Electron affinity, band gap and ionisation energy in films that contain oxygen

The table lists the electron affinity, band gap and ionisation energy of 10 films that contain oxygen. All values were calculated with rev-vdW-DF2 in VASP. The crystal structures were relaxed beforehand with a different method, PBE.

```
crystal	crystal structure	film	electron affinity (eV)	band gap (eV)	ionisation energy (eV)
SiGeO4(010)	Cmmm	12.4 Å	5.9	2.1	8.0
TiSnO4(010)	Cmmm	10.1 Å	5.9	1.5	7.3
In2O3(0001)	R-3c	7.4 Å	5.3	1.5	6.8
TiO2(100)	C2/m	17.6 Å	5.0	2.7	7.7
MoPbO4(001)	I4_1/a	15.4 Å	4.7	2.8	7.5
Si5Se2O8(001)	–	9 Å, Se at the surface	4.3	2.3	6.5
Si5Te2O8(001)	–	9 Å, Te at the surface	4.3	1.5	5.7
HfO2(100)	Pca2_1	10.5 Å	3.2	4.0	7.3
ZrO2(010)	P2_1/c	10.5 Å	2.2	1.8	3.9
Cs6IClO2(11-20)	P-6m2	16.2 Å	1.6	1.0	2.6
```

As a rule, the ionisation energy is higher where the electron affinity is larger. The rule is not strict. Not every pair fits. For TiSnO4(010) the electron affinity is 5.9 eV and the ionisation energy is 7.3 eV. For TiO2(100) they are 5.0 eV and 7.7 eV. The ionisation energy of TiSnO4(010) is lower, although its electron affinity is larger. In2O3(0001) and MoPbO4(001) form a further exception. With 5.3 eV, In2O3(0001) has a larger electron affinity than MoPbO4(001) with 4.7 eV. But the ionisation energy of In2O3(0001) is lower: 6.8 eV for In2O3(0001), 7.5 eV for MoPbO4(001).